The table lists effective electron mass, effective hole mass and refractive index for 8 crystals of two elements, calculated with LDA in Quantum ESPRESSO 7.5. Structures were relaxed beforehand with PBEsol.

```json
[
  {"crystal": "Y2O3", "structure": "P-3m1", "electron mass (mₑ)": 0.784, "hole mass (mₑ)": 0.873, "long-wavelength refractive index": 2.1},
  {"crystal": "CsN3", "structure": "P4/mmm", "electron mass (mₑ)": 0.709, "hole mass (mₑ)": 2.017, "long-wavelength refractive index": 1.7},
  {"crystal": "RbN3", "structure": "P4/mmm", "electron mass (mₑ)": 0.604, "hole mass (mₑ)": 2.053, "long-wavelength refractive index": 1.6},
  {"crystal": "RbH", "structure": "rock salt", "electron mass (mₑ)": 0.441, "hole mass (mₑ)": 0.761, "long-wavelength refractive index": 1.7},
  {"crystal": "GeC", "structure": "zinc blende", "electron mass (mₑ)": 0.327, "hole mass (mₑ)": 0.346, "long-wavelength refractive index": 2.8},
  {"crystal": "SiC", "structure": "zinc blende", "electron mass (mₑ)": 0.293, "hole mass (mₑ)": 0.500, "long-wavelength refractive index": 2.6},
  {"crystal": "MgS", "structure": "zinc blende", "electron mass (mₑ)": 0.247, "hole mass (mₑ)": 0.647, "long-wavelength refractive index": 2.0},
  {"crystal": "GeO2", "structure": "rutile", "electron mass (mₑ)": 0.235, "hole mass (mₑ)": 1.276, "long-wavelength refractive index": 2.1}
]
```

Of all entries, GeC has the highest refractive index, at 2.8, and RbN3 the lowest, at 1.6. A higher refractive index mostly goes with a smaller effective hole mass. This does not hold for GeO2 and RbH. Although GeO2 has the higher refractive index (2.1 against 1.7), its effective hole mass of 1.276 mₑ is larger than the 0.761 mₑ of RbH.